**Table of calculated maximum zone-centre phonon frequency without LO shift, elastic constant C13 and bulk modulus: crystals of space group R3m**

Listed below are the maximum zone-centre phonon frequency without LO shift, elastic constant C13 and bulk modulus of 19 crystals of space group R3m, as calculated with Stillinger-Weber in LAMMPS 22 Jul 2025.

```json
[
  {"crystal": "ZnCd4Te5", "max. phonon at Γ, no LO shift (cm⁻¹)": 260.0, "C13 (GPa)": 29, "bulk modulus (GPa)": 45.1},
  {"crystal": "Zn3Hg5Se7S", "max. phonon at Γ, no LO shift (cm⁻¹)": 342.4, "C13 (GPa)": 40, "bulk modulus (GPa)": 59.3},
  {"crystal": "Hg5Te4S", "max. phonon at Γ, no LO shift (cm⁻¹)": 312.4, "C13 (GPa)": 33, "bulk modulus (GPa)": 46.4},
  {"crystal": "Hg2SeS", "max. phonon at Γ, no LO shift (cm⁻¹)": 338.6, "C13 (GPa)": 42, "bulk modulus (GPa)": 59.5},
  {"crystal": "Cd4HgSe5", "max. phonon at Γ, no LO shift (cm⁻¹)": 257.7, "C13 (GPa)": 31, "bulk modulus (GPa)": 53.1},
  {"crystal": "Zn2Cd3Te5", "max. phonon at Γ, no LO shift (cm⁻¹)": 266.0, "C13 (GPa)": 30, "bulk modulus (GPa)": 47.5},
  {"crystal": "Zn3CdSe3S", "max. phonon at Γ, no LO shift (cm⁻¹)": 417.3, "C13 (GPa)": 45, "bulk modulus (GPa)": 73.8},
  {"crystal": "ZnCdTe2", "max. phonon at Γ, no LO shift (cm⁻¹)": 265.4, "C13 (GPa)": 31, "bulk modulus (GPa)": 48.5},
  {"crystal": "Zn5Te2Se3", "max. phonon at Γ, no LO shift (cm⁻¹)": 321.4, "C13 (GPa)": 48, "bulk modulus (GPa)": 78.0},
  {"crystal": "Zn4HgTe2Se3", "max. phonon at Γ, no LO shift (cm⁻¹)": 322.2, "C13 (GPa)": 45, "bulk modulus (GPa)": 67.6},
  {"crystal": "Zn2Hg3Te4Se", "max. phonon at Γ, no LO shift (cm⁻¹)": 288.6, "C13 (GPa)": 35, "bulk modulus (GPa)": 48.5},
  {"crystal": "ZnHg4S5", "max. phonon at Γ, no LO shift (cm⁻¹)": 441.9, "C13 (GPa)": 56, "bulk modulus (GPa)": 76.8},
  {"crystal": "Hg5Te3Se2", "max. phonon at Γ, no LO shift (cm⁻¹)": 204.8, "C13 (GPa)": 33, "bulk modulus (GPa)": 45.6},
  {"crystal": "Zn6CdTe5Se2", "max. phonon at Γ, no LO shift (cm⁻¹)": 305.0, "C13 (GPa)": 41, "bulk modulus (GPa)": 59.7},
  {"crystal": "ZnHg4Te4Se", "max. phonon at Γ, no LO shift (cm⁻¹)": 264.8, "C13 (GPa)": 33, "bulk modulus (GPa)": 46.4},
  {"crystal": "Zn2SeS", "max. phonon at Γ, no LO shift (cm⁻¹)": 445.6, "C13 (GPa)": 60, "bulk modulus (GPa)": 83.7},
  {"crystal": "Hg2TeS", "max. phonon at Γ, no LO shift (cm⁻¹)": 328.8, "C13 (GPa)": 39, "bulk modulus (GPa)": 50.9},
  {"crystal": "Zn4TeSeS2", "max. phonon at Γ, no LO shift (cm⁻¹)": 445.5, "C13 (GPa)": 64, "bulk modulus (GPa)": 98.1},
  {"crystal": "Cd2SeS", "max. phonon at Γ, no LO shift (cm⁻¹)": 363.1, "C13 (GPa)": 30, "bulk modulus (GPa)": 57.2}
]
```

The maximum zone-centre phonon frequency without LO shift is highest for Zn2SeS (445.6 cm⁻¹) and lowest for Hg5Te3Se2 (204.8 cm⁻¹). A broad positive relation between bulk modulus and maximum zone-centre phonon frequency without LO shift is seen: the crystals with a higher bulk modulus mostly show a higher maximum zone-centre phonon frequency without LO shift.

One deviation is seen for Cd4HgSe5 compared with Hg5Te4S: the bulk modulus is higher for Cd4HgSe5 (53.1 GPa) than for Hg5Te4S (46.4 GPa), whereas the maximum zone-centre phonon frequency without LO shift of Cd4HgSe5 (257.7 cm⁻¹) is lower than that of Hg5Te4S (312.4 cm⁻¹). A similar bulk modulus does not imply a similar maximum zone-centre phonon frequency without LO shift, as shown by Zn5Te2Se3 (78.0 GPa, 321.4 cm⁻¹) and ZnHg4S5 (76.8 GPa, 441.9 cm⁻¹). A mean maximum zone-centre phonon frequency without LO shift of 381.7 cm⁻¹ is obtained for the 9 crystals that contain sulfur, and one of 275.6 cm⁻¹ for the rest.